Values of elastic constant C11, formation energy, shear modulus and transverse speed of sound in crystals that contain niobium

The table lists the elastic constant C11, formation energy, shear modulus and transverse speed of sound of 15 crystals that contain niobium. All values come from calculations with MACE-MPA-0 in MACE 0.3.16.

```
crystal     structure  C11 (GPa)  formation energy (eV/atom)  shear modulus (GPa)  transverse speed of sound (km/s)
TaNb3C4         Pm-3m      690.0                     −0.5715                  189                               4.5
NbCrMo2N4       P-3m1      607.0                     −0.5629                  172                               4.6
TiNb2CN2         I4mm      504.0                     −1.1014                  141                               4.5
Ti3Nb2N5         R-3m      466.6                     −1.4727                  140                               4.6
HfNb2CN2        P-3m1      420.8                     −1.1390                  122                               3.5
Hf3Nb2MoN6      P-3m1      399.4                     −1.2551                   95                               2.9
TaNbSi2          R-3m      236.0                     −0.1455                   93                               3.3
Ba2TiNbO6       Fm-3m      267.3                     −3.0882                   87                               3.8
NbC           WC type      469.3                     −0.1999                   82                               3.3
Nb2MnFe        P4/mmm      326.8                     −0.1056                   70                               2.9
NbVMo2         P4/mmm      330.2                     −0.0786                   63                               2.7
LaNbAlPbO6      F-43m      291.3                     −2.6881                   59                               2.8
Nb3In           Pm-3n      180.9                     −0.0046                   54                               2.5
Nb3Co2Cu       P4/mmm      218.6                     −0.0254                   45                               2.3
Ta3NbN4          P3m1      264.9                     −0.8196                   36                               1.8
```

The 3 crystals that contain titanium have a mean transverse speed of sound of 4.3 km/s, the others a mean of 3.1 km/s. The shear modulus and the transverse speed of sound mostly rise together: a higher shear modulus usually comes with a higher transverse speed of sound. Compared with Ti3Nb2N5, TaNb3C4 has a higher shear modulus (189 GPa against 140 GPa) and still a transverse speed of sound that is lower (4.5 km/s against 4.6 km/s). Another exception appears with Ba2TiNbO6 and Hf3Nb2MoN6. Although Hf3Nb2MoN6 has the higher shear modulus, 95 GPa compared with 87 GPa for Ba2TiNbO6, its transverse speed of sound of 2.9 km/s is lower than that of Ba2TiNbO6, which is 3.8 km/s.